# Crystals that contain platinum: mean nearest-neighbour distance, shear modulus and transverse speed of sound from calculations

Let's start with the table. It holds the mean nearest-neighbour distance, shear modulus and transverse speed of sound of 15 crystals that contain platinum, all computed with SevenNet-0 in SevenNet.

| crystal | structure | mean nearest-neighbour distance (Å) | shear modulus (GPa) | transverse speed of sound (km/s) |
|---|---|---|---|---|
| Mn2Ni9Pt | Cmmm | 2.475 | 60.0 | 2.445 |
| Co6NiPt | P4/mmm | 2.489 | 63.2 | 2.405 |
| MnFe2NiPt2 | P4/mmm | 2.582 | 66.8 | 2.203 |
| BaCaPt3O8 | R3m | 2.112 | 35.3 | 2.141 |
| Ni2PdPt | I4/mmm | 2.628 | 58.1 | 2.112 |
| Fe2NiPt3 | P2/m | 2.577 | 51.0 | 1.831 |
| Mn2Fe2Co3Pt7 | P4mm | 2.643 | 50.2 | 1.817 |
| CrPt2W5 | P-4m2 | 2.564 | 58.7 | 1.800 |
| YFePt4 | P-6m2 | 2.703 | 45.1 | 1.773 |
| FePt3 | Cu3Au type | 2.745 | 56.2 | 1.757 |
| MnFeCo2Pt4 | Pmm2 | 2.586 | 44.9 | 1.722 |
| CoPt3Si3Ge | Pm | 2.394 | 32.5 | 1.702 |
| PdPt | P4/mmm | 2.774 | 46.3 | 1.697 |
| NaMgPt4 | P-6 | 2.809 | 30.6 | 1.467 |
| PdPtTe2 | P-3m1 | 2.813 | 8.4 | 0.901 |

Roughly speaking, the crystals that have the higher transverse speed of sound are also the ones with the higher shear modulus, though there are exceptions. BaCaPt3O8 and FePt3 go against the trend. BaCaPt3O8 has the higher transverse speed of sound of the two (2.141 km/s versus 1.757 km/s), but its shear modulus of 35.3 GPa is lower than the 56.2 GPa we get for FePt3. If we split the table, the 5 crystals that contain nickel average 59.8 GPa in shear modulus, and the others average 40.8 GPa. If you scan the shear modulus column, the top value belongs to MnFe2NiPt2 with 66.8 GPa and the bottom value to PdPtTe2 with 8.4 GPa.